## Survey of elastic constant C13 and mean nearest-neighbour distance in crystals that contain hydrogen

Here are 14 crystals that contain hydrogen with their elastic constant C13 and mean nearest-neighbour distance. Every value was computed with PBE, and the runs were done in GPAW.

| crystal | C13 (GPa) | mean nearest-neighbour distance (Å) |
|---|---|---|
| Cs2HI (P4/mbm) | 2.9 | 3.32 |
| CsNaHI (P4mm) | 3.7 | 2.71 |
| CsRb3H2Br2 (I4/mmm) | 4.1 | 3.38 |
| RbNaHI (P4mm) | 4.3 | 2.68 |
| KNaHI (P4mm) | 5.4 | 2.65 |
| Cs3HBr2 (P-6m2) | 5.4 | 3.54 |
| CsRbH2 (R-3m) | 5.7 | 3.09 |
| RbKH2 (R-3m) | 6.9 | 2.90 |
| Sr2AsH (P4/mmm) | 7.4 | 2.73 |
| Li2PdH4 (I4/mmm) | 8.1 | 1.81 |
| SrReH9 (P6_3/mmc) | 23.0 | 1.78 |
| CaReH9 (P6_3/mmc) | 23.6 | 1.77 |
| HfTiH4 (R-3m) | 108.3 | 1.95 |
| Zr3TiH8 (I4/mmm) | 117.6 | 2.00 |

The highest elastic constant C13 belongs to Zr3TiH8 and the lowest elastic constant C13 to Cs2HI, with 117.6 GPa and 2.9 GPa respectively. As a rule, though not without exceptions, a crystal with a larger mean nearest-neighbour distance in this table has a lower elastic constant C13.

An exception to this trend shows up with Cs3HBr2 and CsNaHI. Although Cs3HBr2 has the larger mean nearest-neighbour distance of the two (3.54 Å against 2.71 Å), its elastic constant C13 is higher, at 5.4 GPa against 3.7 GPa. A clean group trend shows up in KNaHI 5.4 GPa, RbNaHI 4.3 GPa, CsNaHI 3.7 GPa. As one element moves down its group, the elastic constant C13 goes down each time.